## Calculated formation energy, mean nearest-neighbour distance and density of crystals of space group P4_2/mmc

The formation energy, mean nearest-neighbour distance and density of the 7 crystals of space group P4_2/mmc in the following table are calculated values, obtained with MACE-MPA-0 as implemented in MACE 0.3.16. The mean atomic mass is fixed by the formula of each crystal and is therefore not a calculated quantity.

<table>
<tr><th>crystal</th><th>formation energy (eV/atom)</th><th>mean nearest-neighbour distance (Å)</th><th>mean atomic mass (u)</th><th>density (g/cm³)</th></tr>
<tr><td>MnPtSb</td><td>-0.265</td><td>2.7237</td><td>123.93</td><td>9.99</td></tr>
<tr><td>BaSrZrHfO6</td><td>-3.442</td><td>2.2656</td><td>59.07</td><td>6.62</td></tr>
<tr><td>MnPtAs</td><td>-0.216</td><td>2.6242</td><td>108.31</td><td>9.79</td></tr>
<tr><td>CuO</td><td>-0.721</td><td>1.9591</td><td>39.77</td><td>5.90</td></tr>
<tr><td>HfCoNiSi2</td><td>-0.760</td><td>2.3837</td><td>70.46</td><td>8.62</td></tr>
<tr><td>MnPtBi</td><td>-0.061</td><td>2.7881</td><td>153.00</td><td>11.49</td></tr>
<tr><td>BaCaLuAsO6</td><td>-2.737</td><td>2.0912</td><td>52.33</td><td>6.63</td></tr>
</table>

- In general, a higher mean atomic mass goes along with a higher density in this set.
- The tendency does not hold for every pair. BaSrZrHfO6 has the higher mean atomic mass (59.07 u against 52.33 u for BaCaLuAsO6), yet its density of 6.62 g/cm³ is lower than that of BaCaLuAsO6, at 6.63 g/cm³.
- Mass and volume combine into density in a simple way: the mean atomic mass divided by the volume per atom, which for u and Å³ becomes g/cm³ after multiplication by 1.6605.

Calculations of this kind do not show whether all of these crystals can actually be made, and some of them exist only on paper.